Using Quantum ESPRESSO 7.5 with LDA, I calculated the density of states near the Fermi level and work function of 10 films with (110) faces, as listed below. I used structures that had been relaxed beforehand with PBE.

```
crystal        crystal structure                    film  DOS within 0.2 eV of the Fermi level (states/eV per atom)  work function (eV)
Al2AgPd(110)             Heusler                  11.1 Å                                                        0.3               4.835
CoAuSi2(110)              Pmc2_1                   9.0 Å                                                        0.4               5.058
MgPtSb(110)         half-Heusler                  11.2 Å                                                        0.4               4.577
Al2PtIr(110)              P4/mmm                   8.2 Å                                                        0.5               5.272
In(110)                   I4/mmm                  19.5 Å                                                        0.5               4.234
MnNi2Si(110)                   –  8 Å, Mn at the surface                                                        0.6               4.910
CoPdSiGe(110)               P4mm                   9.3 Å                                                        0.7               5.042
Y2ZnPt(110)               P4/mmm                  12.6 Å                                                        0.7               3.672
Nb(110)                      bcc                  14.0 Å                                                        1.4               4.748
Pt(110)                      fcc                   7.0 Å                                                        2.0               5.488
```

Pt(110) had the highest density of states near the Fermi level in the table (2.0 states/eV per atom), and Al2AgPd(110) had the lowest density of states near the Fermi level (0.3 states/eV per atom). In this table the work function and the density of states near the Fermi level showed no clear relation.